## Calculated product of resistivity and mean free path and mean nearest-neighbour distance of elemental crystals

For 9 elemental crystals, the table gives product of resistivity and mean free path and mean nearest-neighbour distance. The values come from PBE+rVV10L calculations that I run in VASP.

| crystal | resistivity × mean free path (×10⁻¹⁶ Ω m²) | mean nearest-neighbour distance (Å) |
|---|---|---|
| Y (hcp) | 10.313 | 3.52 |
| Mg (hcp) | 9.586 | 3.17 |
| Ag (hcp) | 8.465 | 2.91 |
| W (bcc) | 8.394 | 2.75 |
| Mo (bcc) | 6.072 | 2.73 |
| Re (hcp) | 5.993 | 2.75 |
| Os (hcp) | 5.590 | 2.69 |
| Ru (hcp) | 4.632 | 2.64 |
| Nb (bcc) | 3.926 | 2.87 |

Nb has the smallest product of resistivity and mean free path, 3.926 ×10⁻¹⁶ Ω m², and Y the largest, 10.313 ×10⁻¹⁶ Ω m². On the whole, the mean nearest-neighbour distance rises with the product of resistivity and mean free path: where the product of resistivity and mean free path is larger, the mean nearest-neighbour distance tends to be larger too. Against this tendency, Mo has a larger product of resistivity and mean free path than Nb (6.072 ×10⁻¹⁶ Ω m² against 3.926 ×10⁻¹⁶ Ω m²) and yet a smaller mean nearest-neighbour distance (2.73 Å against 2.87 Å).